Calculated lattice parameter a and formation energy across crystals with the zinc-blende structure

For 14 crystals with the zinc-blende structure, we calculated lattice parameter a and formation energy with PBE as implemented in VASP, and the results are collected below.

| crystal | a (Å) | formation energy (eV/atom) |
|---|---|---|
| AlN | 4.40 | −1.3916 |
| TiC | 4.73 | −0.2155 |
| NbC | 4.84 | −0.0483 |
| ScN | 4.89 | −1.6145 |
| CdO | 5.15 | −1.0024 |
| CrSi | 5.47 | 1.0344 |
| AlP | 5.51 | −0.6312 |
| VSi | 5.53 | 1.0082 |
| AlAs | 5.73 | −0.4883 |
| CrSe | 5.81 | −0.1647 |
| GeS | 6.10 | 0.0454 |
| CrSb | 6.13 | 0.6055 |
| AlSb | 6.23 | −0.1670 |
| NaCl | 6.24 | −1.7654 |

There is no obvious pattern linking the lattice parameter a to the formation energy in these results. In the series AlN −1.3916 eV/atom, AlP −0.6312 eV/atom, AlAs −0.4883 eV/atom, AlSb −0.1670 eV/atom, only one element changes, moving down its group, and the formation energy rises at every step.